Calculated electron affinity, surface energy and ionisation energy for films that contain cobalt

The values of electron affinity, surface energy and ionisation energy shown here for 13 films that contain cobalt were obtained from calculations with PBE, run in GPAW.

```
crystal         crystal structure    film  electron affinity (eV)  surface energy (J/m²)  ionisation energy (eV)
Co2SbAsS2(001)               P2_1  11.5 Å                   4.559                   0.86                   4.797
TaCoSb(110)          half-Heusler   8.4 Å                   4.496                   0.99                   4.552
CoIrSiGe(100)                P2_1   4.6 Å                   4.709                   1.43                   4.755
CoAuSe2C2(010)                 Pc   5.6 Å                   4.413                   0.08                   4.561
CoNiF4(010)                  Cmmm   6.7 Å                   5.964                   0.44                   6.039
CoSbS(001)                  P2_13   5.8 Å                   4.375                   0.72                   4.446
ScCoTe(110)          half-Heusler  10.7 Å                   3.354                   1.29                   3.497
NaCoO2(11-20)                R-3m   5.9 Å                   3.353                   1.51                   3.373
ZrCoBi(110)          half-Heusler   8.8 Å                   3.775                   1.43                   4.011
CoMoSi(110)          half-Heusler   7.8 Å                   4.706                   1.85                   4.737
CoP2(010)                  P2_1/c  11.1 Å                   5.025                   1.63                   5.144
SrCo2As2(101)              I4/mmm   3.8 Å                   4.314                   0.89                   4.372
CoPtSeO(11-20)                R3m   6.3 Å                   4.945                   0.62                   5.007
```

- Crystals with a higher ionisation energy tend to have a larger electron affinity as well, though not in every case.
- The comparison of Co2SbAsS2(001) with CoIrSiGe(100) runs against the tendency: the ionisation energy of Co2SbAsS2(001) is higher (4.797 eV against 4.755 eV), whereas its electron affinity is smaller (4.559 eV against 4.709 eV).
- In ionisation energy, the table spans from NaCoO2(11-20), at 3.373 eV, up to CoNiF4(010), at 6.039 eV.